# Crystals of the NiAs type and their computed Fermi velocity and density of states near the Fermi level

For 10 crystals of the NiAs type I ran PW91 calculations in FLEUR. The table shows the resulting Fermi velocity and density of states near the Fermi level. All geometries had been relaxed with PBE before I ran these calculations. I didn't compute the mean atomic mass. It is simply worked out from the formula.

| crystal | mean Fermi velocity (×10⁵ m/s) | mean atomic mass (u) | DOS within 0.2 eV of the Fermi level (states/eV per atom) |
|---|---|---|---|
| CdSb | 9.52 | 117.1 | 0.504 |
| CoSe | 3.27 | 69.0 | 0.964 |
| NbAs | 3.14 | 83.9 | 0.419 |
| AuSn | 11.29 | 157.8 | 0.335 |
| RuSi | 2.28 | 64.6 | 0.531 |
| HfN | 4.94 | 96.2 | 0.263 |
| FeSe | 2.76 | 67.4 | 1.115 |
| NbN | 4.50 | 53.5 | 0.205 |
| FeTe | 2.73 | 91.7 | 0.997 |
| ZrSe | 4.17 | 85.1 | 0.373 |

Of all the entries, FeSe comes out with the highest density of states near the Fermi level (1.115 states/eV per atom), while the lowest density of states near the Fermi level belongs to NbN (0.205 states/eV per atom). Crystals with a higher density of states near the Fermi level mostly have a lower Fermi velocity, though not in every case. It doesn't hold for every pair. For CdSb I get a density of states near the Fermi level of 0.504 states/eV per atom and a Fermi velocity of 9.52 ×10⁵ m/s, for NbN a density of states near the Fermi level of 0.205 states/eV per atom and a Fermi velocity of 4.50 ×10⁵ m/s, so CdSb has the higher density of states near the Fermi level but its Fermi velocity is higher. FeSe and RuSi break the trend as well. FeSe has the higher density of states near the Fermi level of the two (1.115 states/eV per atom vs. 0.531 states/eV per atom), but its Fermi velocity of 2.76 ×10⁵ m/s is higher than the 2.28 ×10⁵ m/s I get for RuSi.